Computed densities of states near the Fermi level of crystals that contain titanium

We run FLEUR MaX-R8.1 with revPBE on 12 crystals that contain titanium and report their calculated densities of states near the Fermi level in the table. The crystal structures stem from an earlier PBEsol relaxation. The formula alone fixes the mean atomic mass, so the calculations do not affect it.

| crystal | structure | DOS within 0.2 eV of the Fermi level (states/eV per atom) | mean atomic mass (u) |
|---|---|---|---|
| ScTi3N4 | Cmmm | 0.38 | 30.57 |
| TiSi2 | Fddd | 0.36 | 34.68 |
| Ti3NbN4 | Cmmm | 0.42 | 36.57 |
| La2ScTiO6 | Fm-3m | 0.47 | 46.66 |
| TiTaO4 | R-3m | 0.68 | 48.80 |
| Ba2TiNbO6 | P4/mmm | 0.20 | 51.14 |
| TiAl2Ag | P4/mmm | 0.48 | 52.43 |
| Ti2Pd | I4/mmm | 0.62 | 67.38 |
| ZrTiTa2Si4 | Pmmm | 0.48 | 76.67 |
| TiAg | P4/nmm | 0.45 | 77.87 |
| Ti3Ta3Al2 | R32 | 1.39 | 92.55 |
| ScTiIr4 | F-43m | 0.82 | 143.62 |

Where the density of states near the Fermi level is higher, the mean atomic mass is usually higher too. TiTaO4 and TiAg run against this tendency: TiTaO4 has the higher density of states near the Fermi level of the two (0.68 states/eV per atom against 0.45 states/eV per atom), yet its mean atomic mass, 48.80 u, is lower than that of TiAg, 77.87 u.